# Notes on lattice parameter b and volume per atom in crystals of space group Pnma that contain arsenic

Below are 7 crystals of space group Pnma that contain arsenic with their lattice parameter b and volume per atom. All values were calculated in UPET at the PET-OMAD-S level.

| crystal | b (Å) | volume per atom (Å³) |
|---|---|---|
| CuAsS | 3.763 | 18.91 |
| LiMgAs | 4.344 | 19.54 |
| ZrAs2 | 3.671 | 18.64 |
| Ta2As3 | 3.453 | 17.55 |
| AuAsS | 3.982 | 22.41 |
| AgAsS | 3.922 | 22.80 |
| VAs | 3.296 | 14.71 |

Range of lattice parameter b: from 3.296 Å for VAs up to 4.344 Å for LiMgAs. In crystals whose lattice parameter b is larger, the volume per atom is mostly larger. The trend fails for LiMgAs and AgAsS. Although the lattice parameter b of LiMgAs is larger (4.344 Å, against 3.922 Å), its volume per atom is smaller, at 19.54 Å³ against 22.80 Å³. Moving one element down its group gives CuAsS 3.763 Å, AgAsS 3.922 Å, AuAsS 3.982 Å, a rise in the lattice parameter b at every step.